Listed below are the outward shift of the neighbours, maximum gap near the Fermi level and maximum shift of a host atom of 10 point defects in crystals that contain aluminium. All values were calculated with PBEsol in VASP.

| crystal | crystal structure | defect | mean outward shift of neighbours (Å) | max. gap near the Fermi level (eV) | max. shift of a host atom (Å) |
|---|---|---|---|---|---|
| AlInS3 | P6_3/mmc | S vacancy (3-fold site), cell of 29 atoms | 0.0 | 0.78 | 0.580 |
| Al3InSb2As2 | Pmm2 | Al vacancy (site 3 of 3), cell of 31 atoms | -0.3 | 0.23 | 0.511 |
| AlGaInP3 | P3m1 | In vacancy, cell of 23 atoms | -0.3 | 0.90 | 0.384 |
| Al6GaP7 | R3m | Al-on-P antisite (site 7 of 7), cell of 42 atoms | 0.2 | 0.31 | 0.258 |
| GaAlP2 | P-4m2 | P vacancy, cell of 31 atoms | -0.2 | 0.88 | 0.240 |
| AlSb | zinc blende | Al-on-Sb antisite, cell of 32 atoms | -0.1 | 0.81 | 0.099 |
| Al8Te4SeS3 | – | Se-on-Te antisite (site 1 of 2), sheet, cell of 32 atoms | -0.1 | 1.17 | 0.089 |
| Sc3Al2InN6 | C2 | Sc-on-Al antisite (site 2 of 2), cell of 36 atoms | 0.1 | 1.12 | 0.079 |
| Al5As4P | Cm | P-on-As antisite (site 4 of 4), cell of 30 atoms | -0.1 | 1.33 | 0.067 |
| K2NaAlF6 | Fm-3m | F vacancy, cell of 39 atoms | 0.0 | 5.14 | 0.045 |

A larger maximum shift of a host atom mostly goes with a smaller maximum gap near the Fermi level. The In vacancy in AlGaInP3 runs against this tendency: its maximum shift of a host atom is larger than that of the Al-on-Sb antisite in AlSb (0.384 Å vs. 0.099 Å), but its maximum gap near the Fermi level is larger (0.90 eV vs. 0.81 eV). The maximum shift of a host atom is largest for the S vacancy in AlInS3 (0.580 Å) and smallest for the F vacancy in K2NaAlF6 (0.045 Å).